## Lattice parameters a of crystals with the cubic Laves structure

Here are 14 crystals with the cubic Laves structure with their lattice parameters a. The values were calculated with PBE, using VASP 6.6.1. Only the mean atomic mass is not a calculated value here. It is taken from the formula of each crystal.

| crystal | a (Å) | mean atomic mass (u) |
|---|---|---|
| LaRu2 | 7.71 | 113.68 |
| LaNi2 | 7.37 | 85.43 |
| LaPt2 | 7.86 | 176.36 |
| RbBi2 | 9.72 | 167.81 |
| YPt2 | 7.69 | 159.69 |
| LuMn2 | 7.12 | 94.95 |
| CsBi2 | 9.82 | 183.62 |
| NbCr2 | 6.94 | 65.63 |
| ZrCd2 | 8.04 | 105.35 |
| BaRh2 | 7.91 | 114.38 |
| SrAg2 | 8.44 | 101.12 |
| ScNi2 | 6.92 | 54.11 |
| YNi2 | 7.19 | 68.76 |
| ErAl2 | 7.86 | 73.74 |

On the whole, the mean atomic mass goes up with the lattice parameter a: where the lattice parameter a is larger, the mean atomic mass is mostly higher too. The tendency does not hold for SrAg2 and YPt2. Although SrAg2 has a larger lattice parameter a (8.44 Å against 7.69 Å), its mean atomic mass (101.12 u) is lower than that of YPt2 (159.69 u). Among the 3 crystals that contain nickel, the lattice parameter a averages 7.16 Å, while the other crystals average 8.10 Å.